This table collects calculated density, effective hole mass and mean nearest-neighbour distance for 11 crystals that contain aluminium, obtained with PBE in VASP 6.6.1. The mean atomic mass column is derived from the formula, not from the calculations.

```
crystal              density (g/cm³)  hole mass (mₑ)  mean atomic mass (u)  mean nearest-neighbour distance (Å)
Al2PCl (Pmn2_1)                  1.8             0.5                    30                                 2.26
Al8GaInP10 (Pm)                  2.8             0.4                    36                                 2.39
Al8GaInP10 (Cm)                  2.8             0.5                    36                                 2.39
Sc3AlN4 (P-43m)                  3.3             2.0                    27                                 2.01
MgAl2O4 (R3m)                    3.5             2.0                    20                                 1.88
LiAlTe2 (R3m)                    3.9             0.5                    72                                 2.61
YAl2N3 (Cm)                      4.0             2.7                    31                                 1.96
Al2Ga4As3P3 (P-4m2)              4.1             0.2                    54                                 2.42
ScAl3Ga2N6 (P3m1)                4.1             0.6                    29                                 1.94
Al8Bi2Sb3As3 (Fmm2)              4.5             0.1                    76                                 2.58
TaNbAl2O8 (Cm)                   5.2             2.9                    38                                 1.88
```

Crystals with a larger effective hole mass tend to have a smaller mean nearest-neighbour distance. LiAlTe2 has a larger effective hole mass than Al8GaInP10 (Pm), 0.5 mₑ against 0.4 mₑ. Its mean nearest-neighbour distance is nevertheless larger, 2.61 Å against 2.39 Å.